## Computed values for crystals that contain arsenic: estimated Vickers hardness, Debye temperature, bulk modulus and volume per atom

This table gives calculated values of the estimated Vickers hardness, Debye temperature, bulk modulus and volume per atom for 18 crystals that contain arsenic. The calculations were carried out with PET-OMAD-S in UPET 0.3.1.

```
crystal,structure,estimated Vickers hardness (GPa),elastic Debye temperature (K),bulk modulus (GPa),volume per atom (Å³)
GaIn3Sb3As,Amm2,3.2,203.49,43.7,31.5
In4SbAs2P,R3m,3.6,224.97,51.9,29.0
In6SbAs3P2,Cm,3.8,234.72,53.9,28.2
AlIn6As7,I-4m2,4.0,243.49,55.2,27.4
AlIn2BSb2As2,Amm2,4.1,253.87,58.6,25.4
Al2GaIn3As6,P3m1,4.4,271.54,59.1,25.5
In4AsN3,P-43m,5.1,289.79,100.7,18.2
AlGa2InAs4,P-42m,4.9,291.46,60.6,24.1
AlGaIn4As2P4,Cm,4.8,297.74,64.5,24.5
Ga7Sb3AsP3,R3,5.5,305.99,62.0,23.7
Ga3BAs4,P-43m,6.4,342.00,74.7,20.1
Al2InAsP2,I-4m2,5.2,356.82,71.5,22.8
Al3GaAs3P,R3m,5.6,369.02,69.4,22.2
Al4As2PN,R3m,4.5,375.12,86.3,18.9
GaBAs2,P-4m2,8.6,413.32,92.4,17.8
B5Sb4As,R3m,10.8,441.51,103.0,17.0
Al2B4Sb2As3P,Cm,8.6,442.59,93.5,17.7
Al4AsP3,Amm2,6.1,462.83,78.6,21.0
```

The values of Debye temperature span the interval between GaIn3Sb3As, at 203.49 K, and Al4AsP3, at 462.83 K. Crystals with a higher Debye temperature tend to have a higher estimated Vickers hardness as well, although the relation is not strict.

A case that does not fit is that of Al4As2PN and Ga7Sb3AsP3. The Debye temperature is 375.12 K for Al4As2PN and 305.99 K for Ga7Sb3AsP3, and the estimated Vickers hardness is 4.5 GPa and 5.5 GPa, so the crystal with the higher Debye temperature here has the lower estimated Vickers hardness. The 10 crystals that contain indium have a mean Debye temperature of 266.79 K, compared with 394.05 K for the others.